Computed degree of spin polarisation near the Fermi level and density of states near the Fermi level of crystals of three elements

The following 11 crystals of three elements were calculated with PBE in VASP 6.6.1, and the table reports their degree of spin polarisation near the Fermi level and density of states near the Fermi level. Unlike the other columns, the mean atomic mass is obtained from the formula rather than from the calculations.

```
crystal,degree of spin polarisation (%),DOS within 0.2 eV of the Fermi level (states/eV per atom),mean atomic mass (u)
MnFe4Co3 (Cmmm),5.7,0.624,56.9
GaFeO3 (cubic perovskite),14.0,0.367,34.7
TaCo2Cu (P4/mmm),20.0,0.602,90.6
Zr2Co3Ni (R-3m),26.6,1.240,69.7
Fe2NiPt (P2/m),58.6,0.888,91.4
TbRhSi3 (I4mm),72.7,1.061,69.2
Co3Ni2Pd2 (R3m),72.9,1.329,72.4
Fe5Co3Pt2 (R-3m),74.7,1.188,84.6
FeCoNi6 (P4/mmm),77.0,1.299,58.4
ErPtBi (half-Heusler),80.9,1.875,190.4
SmZnSi (P4/nmm),96.2,2.511,81.3
```

The degree of spin polarisation near the Fermi level is highest for SmZnSi and lowest for MnFe4Co3, with values of 96.2 % and 5.7 % respectively. The densities of states near the Fermi level and degrees of spin polarisation near the Fermi level broadly follow each other: where the density of states near the Fermi level is higher, the degree of spin polarisation near the Fermi level is mostly higher too. A case that does not fit is the comparison of Zr2Co3Ni (density of states near the Fermi level 1.240 states/eV per atom, degree of spin polarisation near the Fermi level 26.6 %) with TbRhSi3 (density of states near the Fermi level 1.061 states/eV per atom, degree of spin polarisation near the Fermi level 72.7 %), where the higher density of states near the Fermi level is accompanied by a lower degree of spin polarisation near the Fermi level.